Computed density of states near the Fermi level and maximum atomic spin moment for crystals that contain selenium

Here are the calculated density of states near the Fermi level and maximum atomic spin moment of 6 crystals that contain selenium. Method: vdW-DF-cx, run in VASP. The relaxed structures come from PBE+D3(BJ).

```
crystal   structure  DOS within 0.2 eV of the Fermi level (states/eV per atom)  max. spin moment of an atom (μB)
VGaSe2S2      P-4m2                                                      0.494                             1.052
VSnSe4         P2/m                                                      0.567                             0.814
NbVSe2S2       P3m1                                                      0.673                             0.789
V2Se3S         P3m1                                                      0.488                             0.786
TiReSe4       P-6m2                                                      0.742                             0.002
VSe2      CdI2 type                                                      0.796                             0.000
```

The highest density of states near the Fermi level is found for VSe2 (0.796 states/eV per atom), the lowest density of states near the Fermi level for V2Se3S (0.488 states/eV per atom). In most cases, the crystal with the larger maximum atomic spin moment has the lower density of states near the Fermi level. Compare VSnSe4 and V2Se3S. VSnSe4 has a larger maximum atomic spin moment (0.814 μB, against 0.786 μB for V2Se3S), but a higher density of states near the Fermi level (0.567 states/eV per atom, against 0.488 states/eV per atom).